I ran PBEsol calculations in Quantum ESPRESSO 7.5 for 9 crystals of space group P6_3/mmc. The table gives their volume per atom and Young's modulus.

| crystal | volume per atom (Å³) | Young's modulus (GPa) |
|---|---|---|
| CaSe | 31.0 | 31 |
| CsNa2 | 54.1 | 7 |
| C | 5.6 | 1150 |
| LiBC | 7.5 | 316 |
| ScN | 13.1 | 187 |
| ZrOs2 | 16.5 | 263 |
| MgBr2 | 31.0 | 21 |
| LiH | 9.2 | 49 |
| NiRu2 | 12.5 | 357 |

Volume per atom and Young's modulus mostly move in opposite directions. Where the volume per atom is larger, the Young's modulus is usually lower. Against this, ZrOs2 has a larger volume per atom than LiH (16.5 Å³ against 9.2 Å³). Its Young's modulus, 263 GPa, is higher than that of LiH, 49 GPa.